### Calculated lattice parameter c and volume per atom of crystals of space group P6_3/mmc that contain sulfur

Every value in the table below is a calculated one: CP2K was used with optB88-vdW to obtain the lattice parameter c and volume per atom of 9 crystals of space group P6_3/mmc that contain sulfur.

| crystal | c (Å) | volume per atom (Å³) |
|---|---|---|
| NaS | 10.2046 | 22.31 |
| PtS2 | 10.8220 | 18.83 |
| Ti2CS | 11.2610 | 12.59 |
| SiS2 | 11.9460 | 18.38 |
| Hf2CS | 12.0521 | 14.91 |
| TaS2 | 12.2974 | 19.68 |
| MoS2 | 12.4696 | 18.52 |
| WS2 | 12.5145 | 18.38 |
| GaInS3 | 15.6201 | 21.92 |

At one end of the range is GaInS3, whose lattice parameter c is largest in the table at 15.6201 Å, and at the other end is NaS, whose lattice parameter c is smallest, at 10.2046 Å. If you compare the volume per atom with the lattice parameter c crystal by crystal, no clear trend appears.